For 8 aluminium-doped crystals, the change in volume per atom, distance to the site's neighbours and substitution energy were calculated at the PET-OMAD-S level in UPET 0.3.1. The results are tabulated below.

```
crystal   crystal structure                      defect  change in volume (%)  mean distance to neighbours (Å)  substitution energy (eV)
WMoSi4C6               P3m1  Al-doped, cell of 48 atoms                   0.8                             1.98                       0.8
Pd2Si                 P-62m  Al-doped, cell of 27 atoms                   0.6                             2.50                       0.1
CdP2                 Pna2_1  Al-doped, cell of 24 atoms                  −1.6                             2.44                      −0.1
Si                     Ia-3  Al-doped, cell of 32 atoms                   0.4                             2.46                       0.4
AuPd2Sn2               P3m1  Al-doped, cell of 30 atoms                  −1.4                             2.62                      −0.6
ZnCu              CsCl type  Al-doped, cell of 32 atoms                   0.2                             2.52                      −0.3
CdNi3C                Pm-3m  Al-doped, cell of 40 atoms                  −0.8                             2.58                      −1.3
Ge3Sn3N8                 Pm  Al-doped, cell of 28 atoms                  −2.2                             1.86                      −2.5
```

A higher substitution energy mostly went together with a larger change in volume per atom. Al-doped CdP2 and Al-doped CdNi3C went against this trend. Al-doped CdP2 had the higher substitution energy of the two (−0.1 eV against −1.3 eV), yet its change in volume per atom was smaller: −1.6 % against −0.8 %. The 3 crystals that contain silicon had a mean substitution energy of 0.4 eV, the others one of −1.0 eV. The defects were treated as neutral. Energies were referenced to exchange of atoms with the pure elements.